Using LDA in CP2K 2026.2, we calculated the minimum optical phonon frequency and formation energy of 6 crystals of space group C2/m, and the results are collected in the table below.

```
crystal	min. optical phonon at Γ (cm⁻¹)	formation energy (eV/atom)
GePb3	13.3	0.13
Ge4Te3Se	-100.5	-0.08
InTe	48.1	-0.30
CdSn2PbS4	59.0	-0.53
TiSnSe4	46.2	-0.68
Ca5SeS4	107.7	-2.32
```

The formation energy spans the range from −2.32 eV/atom for Ca5SeS4 to 0.13 eV/atom for GePb3. As a loose trend, the formation energy is lower in those crystals whose minimum optical phonon frequency is higher. The comparison of GePb3 with Ge4Te3Se goes against the trend. With 13.3 cm⁻¹ to −100.5 cm⁻¹, GePb3 has the higher minimum optical phonon frequency, but with 0.13 eV/atom to −0.08 eV/atom, its formation energy is the higher of the two. Among the 3 crystals that contain selenium, the mean formation energy comes to −1.03 eV/atom, whereas the other crystals average −0.23 eV/atom.

The phonon frequencies are tabulated below. By convention, imaginary frequencies are given as negative numbers, and any such value indicates that the structure is unstable in this arrangement.